# Calculated formation energy, effective hole mass and band gap across crystals that contain lead

For 10 crystals that contain lead, we calculated formation energy, effective hole mass and band gap with PBE as implemented in Quantum ESPRESSO, and the results are collected below.

```
crystal                     formation energy (eV/atom)  hole mass (mₑ)  band gap (eV)
HfPbO2F2 (R3m)                                 -2.8107           3.375          3.466
Sc2HfPbO6 (Pmn2_1)                             -2.9758           1.903          3.183
TiSnPb2O6 (R3m)                                -1.8229           0.856          2.572
NbAlPb2O6 (Amm2)                               -2.1061           0.568          2.148
CsPbBr3 (cubic perovskite)                     -1.3987           0.180          1.791
CsPbICl2 (P4/mmm)                              -1.4159           0.196          1.656
CdPbSe2 (Pmn2_1)                               -0.5132           0.535          0.952
CdPb5Te6 (C2/m)                                -0.3849           0.179          0.634
Sc2PbTe4 (Pnma)                                -0.9680           0.365          0.591
Pb3SeS2 (I4/mmm)                               -0.5542           0.146          0.435
```

For the effective hole mass, the extremes are HfPbO2F2 (3.375 mₑ) and Pb3SeS2 (0.146 mₑ). If you compare crystals two at a time, the one with the larger effective hole mass mostly also has the larger band gap.

The tendency does not hold for CdPbSe2 and CsPbBr3. The effective hole mass is 0.535 mₑ for CdPbSe2 and 0.180 mₑ for CsPbBr3, while the band gap is 0.952 eV and 1.791 eV respectively, so the band gap of CdPbSe2 is smaller. Averaged over the 4 crystals that contain oxygen, the effective hole mass is 1.675 mₑ, compared with 0.267 mₑ for the rest.